This table collects LDA results for the band gaps of 9 crystals of space group P4mm that contain oxygen. I performed the calculations with FLEUR MaX-R8.1. The geometries come from an earlier relaxation with rev-vdW-DF2, not from the method used for the properties. The mean atomic mass is taken from the formula of each crystal and does not come from the computations.

```
crystal	band gap (eV)	mean atomic mass (u)
PbZrO3	2.143	69.3
ZnPbO2	1.564	76.1
ZnGeO2	1.505	42.5
ZnSnO2	1.468	54.0
LiSbO2	1.355	40.2
AlSbO3	1.085	39.3
SnPbO3	0.942	74.8
GeSnO2	0.719	55.8
Mg2CdPbO4	0.226	54.0
```

I find no clear relation between the mean atomic mass and the band gap in this set. In terms of band gap, PbZrO3 (2.143 eV) and Mg2CdPbO4 (0.226 eV) mark the two ends of the set. The series ZnGeO2 1.505 eV, ZnSnO2 1.468 eV, ZnPbO2 1.564 eV shows a band gap that changes direction along the group.